## Mean nearest-neighbour distance and density of crystals that contain boron: calculated values

This table holds calculated mean nearest-neighbour distance and density for 14 crystals that contain boron. The calculations used PET-OMAD-S and were run in UPET 0.3.1. Unlike the other columns, the mean atomic mass follows from the formula alone and needs no calculation.

| crystal | mean nearest-neighbour distance (Å) | density (g/cm³) | mean atomic mass (u) |
|---|---|---|---|
| BAsO4 (I-4) | 1.51 | 3.6 | 24.95 |
| LaRh3B (Pm-3m) | 2.29 | 10.0 | 91.69 |
| AlBN2 (Pmc2_1) | 1.66 | 3.4 | 16.45 |
| RuB4 (Pnnm) | 1.80 | 5.9 | 28.86 |
| AlIn2BN4 (Cm) | 1.79 | 5.9 | 40.43 |
| GaB3As2N2 (Amm2) | 1.80 | 5.1 | 35.00 |
| V3B3N8 (P-6) | 1.63 | 3.7 | 21.24 |
| GaIn2BN4 (P3m1) | 1.85 | 6.3 | 45.78 |
| B8Sb3As4N (P3m1) | 2.03 | 5.6 | 47.84 |
| AlBAs2 (Cm) | 2.18 | 4.4 | 46.91 |
| V3B2 (P4/mbm) | 2.07 | 6.0 | 34.89 |
| Al2GaBN4 (Pm) | 1.74 | 4.2 | 23.82 |
| Sc3B2N5 (I4/mmm) | 1.80 | 3.8 | 22.65 |
| In2B2Sb3P (P3m1) | 2.31 | 5.8 | 80.94 |

Of the crystals in the table, In2B2Sb3P has the largest mean nearest-neighbour distance, at 2.31 Å, and BAsO4 has the smallest mean nearest-neighbour distance, at 1.51 Å. Where the mean nearest-neighbour distance is larger, the mean atomic mass is mostly higher too. AlBN2 does not follow this: its mean nearest-neighbour distance is larger than that of BAsO4 (1.66 Å against 1.51 Å), yet its mean atomic mass is lower (16.45 u against 24.95 u). I found a further exception in RuB4 and AlIn2BN4. The mean nearest-neighbour distance of RuB4 is larger (1.80 Å versus 1.79 Å for AlIn2BN4), but its mean atomic mass is lower than that of AlIn2BN4 (28.86 u versus 40.43 u).